# Densities of states near the Fermi level of crystals that contain nitrogen, calculated values

The table below gives the densities of states near the Fermi level of 14 crystals that contain nitrogen, as calculated with optB88-vdW in VASP. These calculations start from structures that had been relaxed with PBEsol. The mean atomic mass is not a result of the calculations. It follows directly from the chemical formula.

| crystal | DOS within 0.2 eV of the Fermi level (states/eV per atom) | mean atomic mass (u) |
|---|---|---|
| Mn3Co3Ni2N2 (Pmmm) | 0.95 | 48.70 |
| HfV3N4 (P4/mmm) | 0.84 | 48.42 |
| Hf2V3N5 (R-3m) | 0.69 | 57.98 |
| WN (wurtzite) | 0.67 | 98.92 |
| TiMoN (Imma) | 0.61 | 52.61 |
| Cu2IrReN6 (R-3) | 0.61 | 58.96 |
| Hf2Mo3N5 (R-3m) | 0.56 | 71.49 |
| Nb4CN2 (I4/mmm) | 0.48 | 58.81 |
| Hf2Ta3N5 (R-3m) | 0.40 | 96.99 |
| Nb2N (P-31m) | 0.39 | 66.61 |
| Ti4CN3 (C2/m) | 0.38 | 30.69 |
| Zr4NbN5 (I4/mmm) | 0.35 | 52.78 |
| Ta2W3CN4 (Amm2) | 0.33 | 98.15 |
| Zr3CN2 (P-3m1) | 0.31 | 52.28 |

No clear relation between the density of states near the Fermi level and the mean atomic mass can be discerned in this table. Of the crystals listed, 4 contain carbon. Their mean density of states near the Fermi level is 0.38 states/eV per atom, compared with 0.61 states/eV per atom for the others.